## Computed formation energy, elastic constant C44 and elastic constant C13 for a set of crystals of space group P3m1 that contain selenium

For 14 crystals of space group P3m1 that contain selenium, the table reports formation energy, elastic constant C44 and elastic constant C13 as obtained from calculations with PBE+D3(BJ). These calculations were carried out in the unnamed plane-wave code.

```
crystal	formation energy (eV/atom)	C44 (GPa)	C13 (GPa)
Hf3SeS5	-1.63	12.25	8.18
HfSeS	-1.51	12.74	8.39
Al4Se3S	-0.72	8.48	9.49
ZrHf2Te3Se3	-1.08	16.53	11.41
Ga2Tl2Se3S	-0.32	8.53	12.01
MoSeS	-0.84	21.14	12.16
Ga2TeSe	-0.41	10.82	12.19
Ta2Mo2TeSe7	-0.68	13.96	12.36
Sn2Se3S	-0.41	10.87	16.51
Sn2TeSeS2	-0.34	9.39	17.66
Bi2TeSe	-0.27	34.24	29.56
Sb2TeSe	-0.17	39.98	30.51
Sc2TeSe	-1.26	27.18	32.96
SnTeSe	-0.22	3.02	49.41
```

Crystals with a higher formation energy tend to have a higher elastic constant C13. The trend does not hold for Ga2Tl2Se3S relative to Sc2TeSe. The formation energy is higher for Ga2Tl2Se3S (−0.32 eV/atom) than for Sc2TeSe (−1.26 eV/atom). The elastic constant C13 of Ga2Tl2Se3S (12.01 GPa) is nonetheless lower than that of Sc2TeSe (32.96 GPa). Of the crystals listed, Sb2TeSe has the highest formation energy, at −0.17 eV/atom. The lowest formation energy belongs to Hf3SeS5, at −1.63 eV/atom.